Minimum direct gaps across crystals that contain potassium

The numbers below are calculated, not measured: minimum direct gaps for 13 crystals that contain potassium, obtained with HSE06@PBE in GPAW. The crystal structures were relaxed beforehand with PBE, not with the method used for these values. The mean atomic mass is listed for reference. It is fixed by the composition, not computed.

```
crystal            structure  minimum direct gap (eV)  mean atomic mass (u)
KCaF3       cubic perovskite                      8.4                    27
KNaZn2F6               Fm-3m                      5.9                    31
KCl              zinc blende                      6.0                    37
KNaNbSbO6               Pmmm                      3.8                    37
KZnP                P6_3/mmc                      1.7                    45
KLi2AuO2                I4mm                      4.5                    47
K2NbBiO6               Fm-3m                      1.8                    48
KYS2                    R-3m                      4.2                    48
K2BrCl                  R-3m                      5.6                    48
KHf2BiO6                C2/m                      4.4                    70
KBiP2Se6                P2_1                      2.7                    78
K3SbTe4                  R3c                      1.1                    94
Cs3KAg2Bi2                Pm                      1.2                   134
```

- Of all the entries, K3SbTe4 has the smallest minimum direct gap (1.1 eV), while KCaF3 has the largest (8.4 eV).
- Looking down the columns, crystals with a higher mean atomic mass usually show a smaller minimum direct gap.
- KHf2BiO6 and KZnP go against the trend. The mean atomic mass is higher for KHf2BiO6 (70 u versus 45 u), but the minimum direct gap of KHf2BiO6 (4.4 eV) is larger than that of KZnP (1.7 eV).
- If you take the 4 entries that contain bismuth, their minimum direct gap averages 2.5 eV. For the others the average is 4.6 eV.